Calculated volume per atom, minimum optical phonon frequency and maximum zone-centre phonon frequency without LO shift: crystals that contain bismuth

Each row holds one of 8 crystals that contain bismuth. The columns give volume per atom, minimum optical phonon frequency and maximum zone-centre phonon frequency without LO shift. The values come from calculations with LDA in VASP.

```
crystal    structure  volume per atom (Å³)  min. optical phonon at Γ (cm⁻¹)  max. phonon at Γ, no LO shift (cm⁻¹)
AgBiO2          P4mm                14.374                            99.41                                 389.0
AgBiF4          R-3m                14.531                            45.51                                 419.5
Na3Bi       P6_3/mmc                28.800                            35.13                                 195.9
BaSn2Bi2       P-3m1                34.813                            31.93                                 101.2
LaAl2BiO6        R32                10.512                           -78.66                                 758.1
Li2BiCl5        I4/m                22.662                           -89.40                                 505.5
AlPb2BiO6     P4/mmm                12.694                          -100.37                                 786.6
LiBiF4          R-3m                12.752                          -214.43                                 458.2
```

The volume per atom ranges from 10.512 Å³ for LaAl2BiO6 to 34.813 Å³ for BaSn2Bi2. The table shows a tendency. As the maximum zone-centre phonon frequency without LO shift grows, the volume per atom mostly falls. The tendency fails for Li2BiCl5 and AgBiO2. The maximum zone-centre phonon frequency without LO shift is 505.5 cm⁻¹ for Li2BiCl5 and 389.0 cm⁻¹ for AgBiO2. The volume per atom is 22.662 Å³ for Li2BiCl5 and 14.374 Å³ for AgBiO2, so that of Li2BiCl5 is larger. Split the table by whether the crystals contain oxygen. The 3 that do have a mean volume per atom of 12.527 Å³. The others have a mean of 22.712 Å³. Imaginary phonon frequencies are listed here as negative numbers. Where one appears, the structure is not stable in this form.